# Volume per atom, Poisson's ratio and density for crystals of space group P3m1

The table lists volume per atom, Poisson's ratio and density for 11 crystals of space group P3m1, calculated with SevenNet-0 in SevenNet 0.13.0. Unlike the other columns, mean atomic mass is taken from the formula rather than calculated.

```
crystal      mean atomic mass (u)  volume per atom (Å³)  Poisson's ratio  density (g/cm³)
ScAlN2                       25.0                 12.53            0.326             3.31
AlGa2Sb3                     88.6                 30.17            0.332             4.88
Al2GaSb3                     81.5                 30.22            0.337             4.48
Mg6TeSeS4                    40.1                 25.41            0.342             2.62
In3SbAsP                     95.4                 30.69            0.344             5.16
NbMoCN                       53.7                 10.87            0.354             8.21
ScInN2                       46.9                 15.27            0.355             5.11
Zn2TeSe                      84.3                 26.60            0.359             5.26
NiCuRu                       74.4                 12.31            0.366            10.04
MgCd3Te2Se2                  96.8                 32.27            0.369             4.98
TiTaNb2Co8                   73.8                 12.66            0.395             9.69
```

As volume per atom rises, mean atomic mass mostly rises too. Mg6TeSeS4 and NiCuRu break the pattern. The volume per atom of Mg6TeSeS4 is larger (25.41 Å³ against 12.31 Å³), but its mean atomic mass is lower (40.1 u against 74.4 u). ScAlN2 likewise runs against the trend. Its volume per atom of 12.53 Å³ is larger than the 10.87 Å³ of NbMoCN, while its mean atomic mass of 25.0 u is lower than the 53.7 u of NbMoCN. Averaged over the 3 crystals that contain nitrogen, the volume per atom is 12.89 Å³. Over the remaining crystals it is 25.04 Å³.